### Change in volume per atom, maximum gap near the Fermi level and maximum atomic spin moment across point defects in crystals that contain aluminium

Using PBEsol as implemented in Quantum ESPRESSO 7.5, we obtain the change in volume per atom, maximum gap near the Fermi level and maximum atomic spin moment of 9 point defects in crystals that contain aluminium, shown in the table.

| crystal | crystal structure | defect | change in volume (%) | max. gap near the Fermi level (eV) | max. spin moment of an atom (μB) |
|---|---|---|---|---|---|
| ScAlIn2O6 | R3 | 25% Ge | -1.1 | 1.9 | 0.2 |
| AlGa5N6 | R3 | 10% Fe | 0.1 | 0.8 | 3.4 |
| ScAlP2 | P3m1 | 5.56% Si | 0.3 | 0.8 | 0.2 |
| ScAl2GaN4 | P3m1 | Zn-doped, cell of 32 atoms | 0.6 | 2.7 | 0.3 |
| Al3B4N7 | R3m | 4.76% C | 0.6 | 2.5 | 0.2 |
| Al3InO6 | R3 | 8.33% N | 1.2 | 2.3 | 0.5 |
| ScAlGa2O6 | R3 | 16.7% N | 2.5 | 2.8 | 0.5 |
| ScAlGa2N4 | P-42m | 25% C | 2.9 | 1.6 | 0.4 |
| AlGa2N3 | I-4m2 | Ge-doped, cell of 30 atoms | 5.2 | 1.0 | 0.1 |

Knowing the maximum gap near the Fermi level of a crystal here says little about its change in volume per atom.